This table contains calculated minimum optical phonon frequency, formation energy, maximum zone-centre phonon frequency without LO shift and volume per atom for 9 crystals of space group Immm. Method: SevenNet-l3i5. Program: SevenNet 0.13.0.

| crystal | min. optical phonon at Γ (cm⁻¹) | formation energy (eV/atom) | max. phonon at Γ, no LO shift (cm⁻¹) | volume per atom (Å³) |
|---|---|---|---|---|
| Hf3Ru2N5 | -265.4 | -0.91 | 537.2 | 11.26 |
| Ni2Pd | 138.7 | 0.03 | 214.7 | 12.53 |
| Co2PtSi6 | 87.5 | -0.48 | 370.5 | 13.73 |
| ScSbTe3 | -55.4 | -0.47 | 194.2 | 31.22 |
| TiNbSi2 | 115.7 | -0.43 | 335.0 | 15.45 |
| RuSi3O8 | 182.6 | -2.09 | 856.0 | 8.85 |
| Zr2Hf3N5 | 86.2 | -1.77 | 507.5 | 11.89 |
| Fe4Ni3 | 76.0 | -0.07 | 240.7 | 11.33 |
| Mg5Zn2O7 | 107.9 | -2.30 | 575.9 | 9.81 |

Crystals with a higher formation energy tend to have a lower maximum zone-centre phonon frequency without LO shift. Against the trend, Fe4Ni3, although its formation energy (-0.07 eV/atom) is higher than that of ScSbTe3 (-0.47 eV/atom), has a maximum zone-centre phonon frequency without LO shift of 240.7 cm⁻¹, which is higher than the 194.2 cm⁻¹ of ScSbTe3. Of all entries, Ni2Pd has the highest formation energy, 0.03 eV/atom, and Mg5Zn2O7 the lowest formation energy, -2.30 eV/atom. Negative entries in the phonon table denote imaginary frequencies. Their presence indicates that the structure is not stable in this form.